Films with (001) faces that contain selenium: calculated mean nearest-neighbour distance, ionisation energy and band gap

Calculated values only: mean nearest-neighbour distance, ionisation energy and band gap of 16 films with (001) faces that contain selenium, obtained with GPAW at the PBEsol level.

| crystal | crystal structure | film | mean nearest-neighbour distance (Å) | ionisation energy (eV) | band gap (eV) |
|---|---|---|---|---|---|
| HfTiSeO3(001) | – | 7 Å, Se at the surface | 2.04 | 6.050 | 1.309 |
| PdPtSe2S2(001) | P2_1/c | 11.2 Å | 2.28 | 5.107 | 0.241 |
| CsBSe3(001) | P2_1/c | 5.9 Å | 2.30 | 4.581 | 1.609 |
| BaSeS3(001) | P2_1/m | 20.4 Å | 2.41 | 4.914 | 0.884 |
| BaTiAg2Se4(001) | I222 | 4.2 Å | 2.55 | 5.631 | 1.584 |
| LuAgSe2(001) | P2_12_12_1 | 6.7 Å | 2.57 | 6.076 | 2.036 |
| MgSe(001) | rock salt | 8.2 Å | 2.67 | 5.387 | 1.858 |
| Ge2PbSe3(001) | – | 9 Å, Ge at the surface | 2.80 | 5.298 | 0.600 |
| Mg2PbSe3(001) | – | 9 Å, Mg at the surface | 2.84 | 5.002 | 0.270 |
| Sn2PbSe3(001) | – | 9 Å, Sn at the surface | 2.91 | 4.328 | 0.234 |
| Te11Se(001) | C2 | 5.9 Å | 2.92 | 5.335 | 0.414 |
| KHgSe(001) | – | 7 Å, K at the surface | 2.93 | 3.307 | 0.965 |
| RbHgSe(001) | – | 7 Å, Rb at the surface | 2.94 | 2.867 | 0.983 |
| Sr2PbSe3(001) | – | 9 Å, Sr at the surface | 3.04 | 4.133 | 1.171 |
| Ba2PbSe3(001) | – | 9 Å, Ba at the surface | 3.09 | 3.755 | 1.204 |
| BaSe(001) | rock salt | 9.9 Å | 3.24 | 4.253 | 1.806 |

The ionisation energy ranges from 2.867 eV for RbHgSe(001) to 6.076 eV for LuAgSe2(001). The mean nearest-neighbour distance mostly runs against the ionisation energy here, with some exceptions.

Te11Se(001) and CsBSe3(001) go against this: Te11Se(001) has the higher ionisation energy (5.335 eV against 4.581 eV), yet its mean nearest-neighbour distance is larger, 2.92 Å against 2.30 Å. With ionisation energies of 6.050 eV and 6.076 eV, HfTiSeO3(001) and LuAgSe2(001) are close, but their mean nearest-neighbour distances of 2.04 Å and 2.57 Å are not.